Comparing density, mean nearest-neighbour distance and formation energy across crystals that contain sulfur

To get a feel for how such data can be read, we start from a table of 17 crystals that contain sulfur. Their density, mean nearest-neighbour distance and formation energy were calculated with LDA in SIESTA. The mean atomic mass is listed only for comparison, since it can be found from the formula without any calculation.

```json
[
  {"crystal": "CdHg5Te3S3 (P3m1)", "density (g/cm³)": 7.506, "mean atomic mass (u)": 132.9, "mean nearest-neighbour distance (Å)": 2.619, "formation energy (eV/atom)": -0.176},
  {"crystal": "W2Mo2Te6SeS (Pm)", "density (g/cm³)": 8.610, "mean atomic mass (u)": 119.7, "mean nearest-neighbour distance (Å)": 2.591, "formation energy (eV/atom)": -0.284},
  {"crystal": "PdPtTeS (Pmm2)", "density (g/cm³)": 8.847, "mean atomic mass (u)": 115.3, "mean nearest-neighbour distance (Å)": 2.391, "formation energy (eV/atom)": -0.225},
  {"crystal": "NbPt3Se7S (P3m1)", "density (g/cm³)": 8.688, "mean atomic mass (u)": 105.3, "mean nearest-neighbour distance (Å)": 2.517, "formation energy (eV/atom)": -0.492},
  {"crystal": "Sn4Te2SeS (Pm)", "density (g/cm³)": 6.324, "mean atomic mass (u)": 105.1, "mean nearest-neighbour distance (Å)": 2.821, "formation energy (eV/atom)": -0.384},
  {"crystal": "Zn2Cd4Te5S (P1)", "density (g/cm³)": 5.867, "mean atomic mass (u)": 104.2, "mean nearest-neighbour distance (Å)": 2.575, "formation energy (eV/atom)": -0.334},
  {"crystal": "Pb2SeS3 (Fmm2)", "density (g/cm³)": 6.932, "mean atomic mass (u)": 98.3, "mean nearest-neighbour distance (Å)": 2.467, "formation energy (eV/atom)": -0.452},
  {"crystal": "CdPbS2 (R3m)", "density (g/cm³)": 5.653, "mean atomic mass (u)": 95.9, "mean nearest-neighbour distance (Å)": 2.568, "formation energy (eV/atom)": -0.549},
  {"crystal": "InCdSbS (R3m)", "density (g/cm³)": 5.440, "mean atomic mass (u)": 95.3, "mean nearest-neighbour distance (Å)": 2.599, "formation energy (eV/atom)": -0.322},
  {"crystal": "ZnAu2GeSe2S2 (Fmm2)", "density (g/cm³)": 7.010, "mean atomic mass (u)": 94.3, "mean nearest-neighbour distance (Å)": 2.362, "formation energy (eV/atom)": -0.141},
  {"crystal": "Cd2SeS (P3m1)", "density (g/cm³)": 5.420, "mean atomic mass (u)": 84.0, "mean nearest-neighbour distance (Å)": 2.528, "formation energy (eV/atom)": -0.605},
  {"crystal": "TaS2 (Pa-3)", "density (g/cm³)": 7.664, "mean atomic mass (u)": 81.7, "mean nearest-neighbour distance (Å)": 2.448, "formation energy (eV/atom)": -0.878},
  {"crystal": "SnSeS (P2_1/m)", "density (g/cm³)": 5.532, "mean atomic mass (u)": 76.6, "mean nearest-neighbour distance (Å)": 2.635, "formation energy (eV/atom)": -0.489},
  {"crystal": "Zn5CdTe3S3 (P3m1)", "density (g/cm³)": 5.269, "mean atomic mass (u)": 76.5, "mean nearest-neighbour distance (Å)": 2.435, "formation energy (eV/atom)": -0.426},
  {"crystal": "Ga4TeSe2S (R3m)", "density (g/cm³)": 5.083, "mean atomic mass (u)": 74.6, "mean nearest-neighbour distance (Å)": 2.448, "formation energy (eV/atom)": -0.514},
  {"crystal": "PdPtS4 (P2/m)", "density (g/cm³)": 7.364, "mean atomic mass (u)": 71.6, "mean nearest-neighbour distance (Å)": 2.372, "formation energy (eV/atom)": -0.566},
  {"crystal": "Zr3Si4SnS2O14 (Pm)", "density (g/cm³)": 4.535, "mean atomic mass (u)": 33.0, "mean nearest-neighbour distance (Å)": 1.742, "formation energy (eV/atom)": -2.877}
]
```

Of all the crystals listed, PdPtTeS has the highest density (8.847 g/cm³) and Zr3Si4SnS2O14 the lowest (4.535 g/cm³). As a rule of thumb for this table, a higher density mostly comes with a higher mean atomic mass, even if not every pair of crystals follows it. The comparison of PdPtS4 with InCdSbS goes against the trend. Although PdPtS4 has the higher density of the two, 7.364 g/cm³ rather than 5.440 g/cm³, its mean atomic mass is lower: 71.6 u against 95.3 u. Although the atoms of InCdSbS are heavier, it is the less dense of the two. This is because they take up more room, with a volume per atom of 29.08 Å³ against 16.15 Å³ for PdPtS4, and density is the mean atomic mass divided by the volume per atom. Averaged over the 3 crystals that contain platinum, the density is 8.300 g/cm³. For all the other crystals, the average is 6.203 g/cm³. Looking only at the density, we could hardly tell CdHg5Te3S3 (7.506 g/cm³) from PdPtS4 (7.364 g/cm³). Their mean atomic mass, on the other hand, is clearly different, with 132.9 u and 71.6 u.